# Computed defect formation energy, maximum shift of a host atom and outward shift of the neighbours across carbon vacancies

This section collects defect formation energy, maximum shift of a host atom and outward shift of the neighbours for 12 carbon vacancies. The values are results of SevenNet-0 calculations carried out with SevenNet 0.13.0.

| crystal | crystal structure | defect | defect formation energy (eV) | max. shift of a host atom (Å) | mean outward shift of neighbours (Å) |
|---|---|---|---|---|---|
| SiC | zinc blende | C vacancy, cell of 31 atoms | 2.439 | 0.0 | 0.0 |
| Sc2CO | R-3m | C vacancy, cell of 27 atoms | 1.753 | 0.1 | 0.1 |
| Zr3HfCN3 | Amm2 | C vacancy, cell of 31 atoms | 1.925 | 0.1 | 0.0 |
| Ta2NbC3 | I4/mmm | C vacancy (next to 1 Nb and 5 Ta), cell of 29 atoms | 0.622 | 0.1 | 0.1 |
| Ti4C3N | R-3m | C vacancy (site 2 of 2), cell of 31 atoms | 0.695 | 0.1 | 0.1 |
| Zr3CN | R32 | C vacancy, cell of 29 atoms | 1.411 | 0.1 | 0.1 |
| Zn5TeC2 | P-62m | C vacancy, −2% biaxial strain in the (0001) plane, cell of 23 atoms | -1.311 | 0.2 | -0.1 |
| C | diamond | C vacancy, cell of 53 atoms | 5.392 | 0.2 | 0.2 |
| CrMoC2 | P6_3/mmc | C vacancy, cell of 31 atoms | -0.300 | 0.2 | 0.1 |
| TiSi3C4 | P3m1 | C vacancy (site 3 of 4), cell of 31 atoms | 2.567 | 0.3 | 0.1 |
| GeC7 | P-43m | C vacancy (next to 4 C), cell of 31 atoms | 2.737 | 0.3 | -0.1 |
| Si3Ge2SnC2 | P3m1 | C vacancy (next to 3 Si and 1 Sn), cell of 31 atoms | -0.044 | 0.4 | 0.1 |

At the upper end of the defect formation energy column stands the C vacancy in C with 5.392 eV. At the lower end stands the C vacancy in Zn5TeC2 with -1.311 eV. No clear connection between the defect formation energy and the outward shift of the neighbours can be seen in these data. All defects considered are neutral. Their energies are given for atoms exchanged with the pure elements.